For this numerical experiment the band gap and mean nearest-neighbour distance of 6 crystals that contain scandium were calculated with PBEsol, using ABINIT, and the results are collected in the following table.

```
crystal	structure	band gap (eV)	mean nearest-neighbour distance (Å)
Sc3Ga5N8	I-4m2	2.12	1.98
Sc3GaO6	R3	4.35	2.00
ScAlGa2P4	I2_12_12_1	1.27	2.39
ScPt	CsCl type	0.00	2.82
Sc2GeTe4	Fmmm	0.00	2.88
Sc2GeTe4	Cmme	0.00	2.89
```

On the whole, the band gap is smaller where the mean nearest-neighbour distance is larger, even if not every pair of crystals follows this pattern. An exception to the trend appears when Sc3GaO6 is compared with Sc3Ga5N8. The mean nearest-neighbour distance of Sc3GaO6, 2.00 Å, is larger than that of Sc3Ga5N8, 1.98 Å, and still its band gap is larger, 4.35 eV against 2.12 eV. For Sc3Ga5N8 the mean nearest-neighbour distance is 1.98 Å and for Sc3GaO6 it is 2.00 Å, so the two hardly differ, yet the band gap amounts to 2.12 eV in the first case and 4.35 eV in the second.